Here we list 12 crystals that contain aluminium together with their elastic constant C11 and Young's modulus. The values are results of PBEsol calculations that we run in VASP.

```
crystal             C11 (GPa)  Young's modulus (GPa)
AlGaIn2Sb4 (P-42m)       68.5                  60.62
AlGaAg2S4 (I-42m)        86.7                  60.04
AlGaIn2As4 (P-42m)       92.2                  83.30
AlInSbP (P-4m2)         107.3                  76.13
AlCdS2F (P4/mmm)        166.4                 117.97
Al2Cu (P4/mmm)          200.6                 140.07
Al5Ni4Pt (P4/mmm)       221.4                 182.88
NbAlC2 (P6_3mc)         291.0                 158.18
CrAlMo (I4mm)           331.6                 243.09
Y2AlGaO6 (R3)           347.1                 217.54
TiAl2Ru3 (P-3m1)        380.6                 289.67
AlPtMo6 (Pm-3)          515.1                 335.55
```

The table shows a tendency for elastic constant C11 and Young's modulus to rise together. Compare AlGaAg2S4 with AlGaIn2Sb4: AlGaAg2S4 has the higher elastic constant C11, 86.7 GPa against 68.5 GPa, while its Young's modulus of 60.04 GPa is lower than the 60.62 GPa of AlGaIn2Sb4.